Numerical experiment: maximum atomic spin moments of crystals that contain iron

The following table gives the maximum atomic spin moments of 8 crystals that contain iron. The values are results of r2SCAN calculations carried out in VASP. No relaxation was performed at this stage. The structures had already been relaxed with PBEsol. The mean atomic mass is not a calculated result. It follows directly from the chemical formula.

| crystal | max. spin moment of an atom (μB) | mean atomic mass (u) |
|---|---|---|
| Fe2Co3Ru (P4/mmm) | 2.9 | 65 |
| Fe3S4 (F-43m) | 1.6 | 42 |
| Zr2GaFe3 (P6_3/mmc) | 2.0 | 70 |
| FeNiSn2 (P6/mmm) | 2.4 | 88 |
| ZnFe3C (Pm-3m) | 2.3 | 49 |
| Fe7O8 (R-3m) | 3.9 | 35 |
| Fe15Co (Pm-3m) | 2.6 | 56 |
| Fe2Ni (CdI2 type) | 2.8 | 57 |

No clear relation between the maximum atomic spin moment and the mean atomic mass appears in this table. No crystal in the table exceeds Fe7O8 in maximum atomic spin moment (3.9 μB), and none falls below Fe3S4 (1.6 μB).